This memo reports band gap and minimum optical phonon frequency for 11 crystals that contain copper. All values come from PBE+D3 calculations in CP2K 2026.2.

| crystal | structure | band gap (eV) | min. optical phonon at Γ (cm⁻¹) |
|---|---|---|---|
| CuAgHgI4 | P222 | 0.55 | -76 |
| BaCu2S2 | I4/mmm | 0.33 | 80 |
| AlInCu2Te4 | I-4 | 0.44 | 24 |
| Al2CuAgS4 | I-4 | 1.67 | 68 |
| CuBiO2 | P3m1 | 0.88 | -174 |
| Cu4HN | P-43m | 0.00 | 47 |
| Cs2InCuBr6 | Fm-3m | 0.00 | -60 |
| RbCuTe | P4/nmm | 0.45 | 25 |
| La2Cu2Ag | P4/mbm | 0.00 | 36 |
| InCuTe2 | I-42d | 0.00 | 51 |
| KCuAgI3 | Pmm2 | 1.32 | 22 |

In this set the band gap does not follow the minimum optical phonon frequency in any clear way.

As a rule, PBE+D3 underestimates band gaps relative to measurement. Read negative entries in this phonon table as imaginary frequencies. Where one appears, the structure does not hold as a stable form. Some of these crystals exist only on paper, and calculations of this kind do not show whether all of them can be made.